# Selected point defects in crystals that contain arsenic and their calculated defect formation energy and maximum shift of a host atom

Listed below are 10 point defects in crystals that contain arsenic together with their defect formation energy and maximum shift of a host atom. These quantities were computed with PET-OMat-S, and the calculations were run in UPET 0.3.1.

| crystal | crystal structure | defect | defect formation energy (eV) | max. shift of a host atom (Å) |
|---|---|---|---|---|
| Al2AsP | R3m | As interstitial, cell of 29 atoms | 3.189 | 1.101 |
| Al2Ga5As6P | R3m | P interstitial, cell of 43 atoms | 2.930 | 0.830 |
| Ga3As2P | Imm2 | P interstitial, cell of 31 atoms | 2.803 | 1.333 |
| AlGa3InAs5 | R3m | Ga interstitial, cell of 31 atoms | 2.050 | 0.121 |
| In5As4P | R3m | P-on-In antisite (site 3 of 5), cell of 30 atoms | 1.812 | 0.183 |
| MnCuAs | Pnma | As-on-Cu antisite, cell of 24 atoms | 1.118 | 0.689 |
| InAs | Imm2 | Cu interstitial, +2.25% biaxial strain in the (110) plane, cell of 33 atoms | 0.891 | 0.126 |
| Mg3Cu2As2Te | P4/mmm | Cu vacancy, cell of 31 atoms | -0.209 | 0.340 |
| Ga3AsP2 | Cm | Li interstitial, cell of 37 atoms | -0.290 | 0.064 |
| Ga3AlAs4 | Pm-3m | Al-on-Ga antisite, cell of 32 atoms | -0.358 | 0.061 |

A larger maximum shift of a host atom is, for the most part, accompanied by a higher defect formation energy. The Cu vacancy in Mg3Cu2As2Te and the Ga interstitial in AlGa3InAs5 do not follow the tendency. The maximum shift of a host atom is 0.340 Å for the Cu vacancy in Mg3Cu2As2Te and 0.121 Å for the Ga interstitial in AlGa3InAs5, so larger for the Cu vacancy in Mg3Cu2As2Te, while the defect formation energy of the Cu vacancy in Mg3Cu2As2Te (-0.209 eV) is lower than that of the Ga interstitial in AlGa3InAs5 (2.050 eV).